The heat capacity at 300 K, Grüneisen parameter, Poisson's ratio and transverse speed of sound shown here for 12 crystals of two elements are calculated values. UPET was used, with PET-OMAD-S as the method.

```
crystal               isobaric heat capacity at 300 K (J/(K·mol of atoms))  Grüneisen parameter at 300 K  Poisson's ratio  transverse speed of sound (km/s)
Na2Se (antifluorite)                                                 25.00                           1.5            0.252                             2.282
Ag3Pb (Cu3Au type)                                                   25.97                           2.6            0.392                             1.253
SrSi (Cmcm)                                                          23.95                           1.5            0.231                             2.799
Cu3Rh (Cu3Au type)                                                   24.23                           2.3            0.357                             2.358
NiAs (NiAs type)                                                     24.10                           2.0            0.364                             2.321
AgIr3 (Cu3Au type)                                                   24.66                           2.8            0.317                             2.417
SrGa4 (Fmmm)                                                         25.20                           2.0            0.364                             1.614
NiMo3 (Cu3Au type)                                                   24.46                           3.4            0.389                             2.440
CaGa (Cmcm)                                                          24.91                           1.6            0.220                             2.634
BaF2 (fluorite)                                                      24.20                           1.9            0.344                             2.108
YAg (CsCl type)                                                      25.12                           1.9            0.320                             1.971
GaP (P4_2/mnm)                                                       22.17                           0.9            0.296                             2.969
```

Among the listed crystals, the transverse speed of sound is highest for GaP, at 2.969 km/s, and lowest for Ag3Pb, at 1.253 km/s. When the crystals are compared by heat capacity at 300 K, those with the higher values are mostly found to have a lower transverse speed of sound. This does not hold for every pair. CaGa has a higher heat capacity at 300 K than NiAs (24.91 J/(K·mol of atoms) against 24.10 J/(K·mol of atoms)), but a higher transverse speed of sound (2.634 km/s against 2.321 km/s). The mean transverse speed of sound is 1.880 km/s for the 3 crystals that contain silver and 2.392 km/s for all others.